Each row is one of 10 crystals of space group C2/m, with its band gap, formation energy, density and volume per atom as calculated with PBE+D3(BJ) in the unnamed code.

| crystal | band gap (eV) | formation energy (eV/atom) | density (g/cm³) | volume per atom (Å³) |
|---|---|---|---|---|
| WMoSe4 | 0.81 | -0.62 | 8.327 | 19.8 |
| Bi4Te3S3 | 0.18 | -0.33 | 7.348 | 29.7 |
| Hf3TiSe8 | 0.00 | -1.26 | 7.192 | 23.4 |
| GaSbTe3 | 0.00 | -0.09 | 6.613 | 28.8 |
| HfVS4 | 0.00 | -1.26 | 5.205 | 19.0 |
| Sn2SeS3 | 0.78 | -0.50 | 4.867 | 23.5 |
| Sb2S3 | 0.79 | -0.35 | 4.718 | 23.9 |
| Cd2Ge2P3Cl3 | 0.00 | -0.30 | 4.530 | 20.9 |
| As2S3 | 0.85 | -0.21 | 3.989 | 20.5 |
| P2S3 | 0.00 | -0.15 | 2.813 | 18.7 |

As for volume per atom and band gap, I can't see a clear link between them in these numbers. In volume per atom, Cd2Ge2P3Cl3 and As2S3 are almost level, 20.9 Å³ against 20.5 Å³. In band gap they are clearly apart, 0.00 eV against 0.85 eV.

Band gaps from PBE+D3(BJ) usually come out smaller than measured ones.